**Results for sheets that contain iron: energy above the bulk and work function**

The table below lists the energy above the bulk and work function of 7 sheets that contain iron, all calculated with rev-vdW-DF2 in VASP.

| crystal | form | energy above the bulk (J/m²) | work function (eV) |
|---|---|---|---|
| MnFeP2S6 | single layer | 0.32 | 5.3 |
| MnFeTe2 | 2 layers | 0.48 | 4.5 |
| FeCuCl4 | single layer | 0.22 | 6.4 |
| CdFeCl4 | 2 layers | 0.22 | 5.7 |
| NbFeSe2O2 | 2 layers | 0.43 | 5.5 |
| FePS3 | single layer | 0.32 | 5.5 |
| FeC2S2N2 | single layer | 0.24 | 5.3 |

As a rule, though not a strict one, the work function decreases as the energy above the bulk increases. One exception is given by NbFeSe2O2 and FeC2S2N2: the energy above the bulk is higher for NbFeSe2O2 (0.43 J/m²) than for FeC2S2N2 (0.24 J/m²), while the work function is larger for NbFeSe2O2 (5.5 eV) than for FeC2S2N2 (5.3 eV).